Calculated Fermi velocity, density, volume per atom and formation energy of crystals that contain iridium

Using VASP with r2SCAN, we computed the Fermi velocity, density, volume per atom and formation energy of 7 crystals that contain iridium, and the table reports the results.

```
crystal      structure  mean Fermi velocity (×10⁵ m/s)  density (g/cm³)  volume per atom (Å³)  formation energy (eV/atom)
RbIrS2            R-3m                             2.4              5.7                24.920                     -0.5090
NbCoIrRu          Pmmm                             4.2             13.4                13.780                     -0.3048
InIrP     half-Heusler                             5.9             10.0                18.620                     -0.0435
CoNiCuIr          P3m1                             3.9             12.7                12.166                      0.0704
Ir2Sb     antifluorite                            10.4             15.4                18.236                      0.0783
CuIrMo2           P4mm                             2.3             12.9                14.443                      0.1436
AgIr              Cmmm                             3.8             15.8                15.772                      0.4021
```

The density ranges from 5.7 g/cm³ for RbIrS2 to 15.8 g/cm³ for AgIr. Crystals with a higher density tend to have a higher formation energy as well, although the trend is not strict. NbCoIrRu runs against this trend. Its density is higher than that of CoNiCuIr (13.4 g/cm³ against 12.7 g/cm³), yet its formation energy is lower (-0.3048 eV/atom against 0.0704 eV/atom).